In VASP 6.6.1, with PBEsol, the mean nearest-neighbour distance, effective hole mass, band gap and effective electron mass were calculated for 7 sheets that contain sulfur, and the table reports the results.

```
crystal        mean nearest-neighbour distance (Å)  hole mass (mₑ)  band gap (eV)  electron mass (mₑ)
Pt4Te4Se3S                                   2.540            1.04          0.989                 2.0
Mo4Te3Se4S                                   2.522            0.73          1.360                 1.9
Mo2Te2SeS                                    2.522            1.81          1.274                 0.7
In2Sb2Te2SeS3                                2.619            0.51          0.909                 0.6
SiSeS                                        2.368            0.40          0.575                 0.2
Pb8Te3SeS4                                   2.782            0.27          1.054                 0.2
Pb8TeSe3S4                                   2.750            0.19          1.176                 0.1
```

Crystals with a larger effective hole mass mostly have a larger effective electron mass as well. The tendency does not hold for Mo2Te2SeS and Pt4Te4Se3S. Of the two, Mo2Te2SeS has the larger effective hole mass (1.81 mₑ against 1.04 mₑ), while its effective electron mass is smaller: 0.7 mₑ against 2.0 mₑ. Among these crystals, Pt4Te4Se3S has the largest effective electron mass, at 2.0 mₑ, while Pb8TeSe3S4 has the smallest, at 0.1 mₑ.